The table below lists longitudinal speed of sound, elastic constant C12, transverse speed of sound and mean nearest-neighbour distance for 13 crystals with the rock-salt structure. All values are calculated, using PBEsol in GPAW 26.7.0.

| crystal | longitudinal speed of sound (km/s) | C12 (GPa) | transverse speed of sound (km/s) | mean nearest-neighbour distance (Å) |
|---|---|---|---|---|
| CaTe | 4.090 | 14 | 2.384 | 3.15 |
| CaSe | 5.029 | 19 | 2.983 | 2.94 |
| LaSe | 4.332 | 19 | 2.284 | 3.01 |
| GaTe | 3.643 | 32 | 1.866 | 2.90 |
| MgSe | 5.421 | 34 | 3.241 | 2.72 |
| ScP | 7.492 | 35 | 4.415 | 2.63 |
| TiAs | 6.016 | 38 | 3.347 | 2.56 |
| TiP | 7.825 | 42 | 4.505 | 2.47 |
| BaO | 4.637 | 46 | 2.566 | 2.76 |
| PbO | 3.767 | 61 | 1.895 | 2.59 |
| LaN | 5.638 | 84 | 3.148 | 2.63 |
| InC | 5.449 | 93 | 2.893 | 2.38 |
| ScN | 10.018 | 105 | 6.203 | 2.23 |

ScN has the highest elastic constant C12, at 105 GPa. CaTe has the lowest, at 14 GPa. Crystals with a higher elastic constant C12 mostly have a smaller mean nearest-neighbour distance. It's a tendency, not a rule. It doesn't hold for every pair. LaN has an elastic constant C12 of 84 GPa and TiP one of 42 GPa. Still, the mean nearest-neighbour distance of LaN (2.63 Å) is larger than that of TiP (2.47 Å).